In this section we compare 12 crystals that contain aluminium. With PBE+D3(BJ) in GPAW, we calculate their effective electron mass, effective hole mass and mean nearest-neighbour distance, which the table lists.

```
crystal       structure  electron mass (mₑ)  hole mass (mₑ)  mean nearest-neighbour distance (Å)
AlB2Sb2As          P3m1               0.335            0.23                                 2.23
Al3Ga5S8           P3m1               0.669            0.54                                 2.34
AlGa2P3            P3m1               0.382            0.26                                 2.37
AlGa6InAs4P4         P1               0.067            0.14                                 2.41
Al3Ga5Se8          P3m1               0.488            0.31                                 2.47
Al8Te3Se3S2        P3m1               0.532            0.32                                 2.50
Al2Tl2Se3S         P3m1               0.100            0.22                                 2.55
Al3InSb2As2       P-4m2               0.088            0.16                                 2.57
Al3Ga5Te8          P3m1               0.295            0.21                                 2.58
AlCuI3Br             Cm               0.654            0.89                                 2.65
AlGa2Sb3           P3m1               0.026            0.07                                 2.65
AlCuI4             C2/m               0.593            0.95                                 2.76
```

The effective hole mass and the effective electron mass mostly rise together: a larger effective hole mass usually comes with a larger effective electron mass. The trend breaks for AlCuI4 and Al3Ga5S8. Although the effective hole mass of AlCuI4 is larger (0.95 mₑ, compared with 0.54 mₑ for Al3Ga5S8), the effective electron mass of AlCuI4 is smaller (0.593 mₑ, compared with 0.669 mₑ). The series Al3Ga5S8 0.669 mₑ, Al3Ga5Se8 0.488 mₑ, Al3Ga5Te8 0.295 mₑ replaces one element by the next one down its group, and each step lowers the effective electron mass.